**Calculated density of states at the Fermi level, mean nearest-neighbour distance and density of crystals that contain lead**

Values of density of states at the Fermi level, mean nearest-neighbour distance and density are given for 13 crystals that contain lead. All were calculated with r2SCAN in the unnamed plane-wave code.

```
crystal     structure  DOS at the Fermi level (states/eV per atom)  mean nearest-neighbour distance (Å)  density (g/cm³)
Au4SnPbP4        Amm2                                        0.319                               2.3894              9.8
SiPb        rock salt                                        0.566                               2.9074              7.9
Gd2MnCoPb2      P-4m2                                        0.613                               2.8937              9.7
Si9Pb             R3m                                        0.099                               2.3770              3.5
MgPb2H6        I4/mmm                                        0.057                               2.1165              6.7
HgSnPb2            Cm                                        0.498                               3.1923             10.6
MgPb             R-3m                                        0.265                               3.1323              7.4
CdPb2H6        I4/mmm                                        0.081                               2.1075              7.7
GePb2C            R3m                                        0.218                               2.4255              8.2
ZnPb2H6        I4/mmm                                        0.113                               2.0527              7.8
Al7Pb            R-3m                                        0.355                               2.8212              4.5
HgPb2H6        I4/mmm                                        0.119                               2.1003              9.1
CuPb2H6        I4/mmm                                        0.132                               1.9950              8.2
```

The density of states at the Fermi level is highest for Gd2MnCoPb2 (0.613 states/eV per atom) and lowest for MgPb2H6 (0.057 states/eV per atom). The table shows a tendency for the mean nearest-neighbour distance to be larger in crystals whose density of states at the Fermi level is higher. The tendency does not hold in every case. Compare CuPb2H6 and MgPb2H6: the former has the higher density of states at the Fermi level (0.132 states/eV per atom against 0.057 states/eV per atom), but its mean nearest-neighbour distance is smaller (1.9950 Å against 2.1165 Å). Mean density of states at the Fermi level: 0.100 states/eV per atom for the 5 crystals that contain hydrogen, 0.367 states/eV per atom for the rest.